### A table of heat capacity at 300 K, elastic constant C12 and band gap for crystals that contain potassium

We begin with a table of 6 crystals that contain potassium. It shows the heat capacity at 300 K, elastic constant C12 and band gap of each crystal, calculated in VASP 6.6.1 with PBEsol.

| crystal | structure | isobaric heat capacity at 300 K (J/(K·mol of atoms)) | C12 (GPa) | band gap (eV) |
|---|---|---|---|---|
| K4CdAs2 | R-3m | 25.1 | 9.3 | 0.64 |
| K3IO | Pm-3m | 25.0 | 9.6 | 1.08 |
| K2S | antifluorite | 24.9 | 12.0 | 2.34 |
| KInSe2 | I4/mcm | 24.9 | 12.0 | 1.67 |
| K4ZnP2 | R-3m | 24.5 | 11.0 | 0.99 |
| KAgF4 | I4/mcm | 22.5 | 15.8 | 1.81 |

When we compare band gap and elastic constant C12, we find that the two tend to rise together: a larger band gap mostly goes with a higher elastic constant C12. The tendency does not hold for every pair. Compare K3IO and K4ZnP2: K3IO has the larger band gap (1.08 eV against 0.99 eV), while its elastic constant C12 is lower (9.6 GPa against 11.0 GPa). Among these crystals, the band gap is largest for K2S and smallest for K4CdAs2, with values of 2.34 eV and 0.64 eV respectively.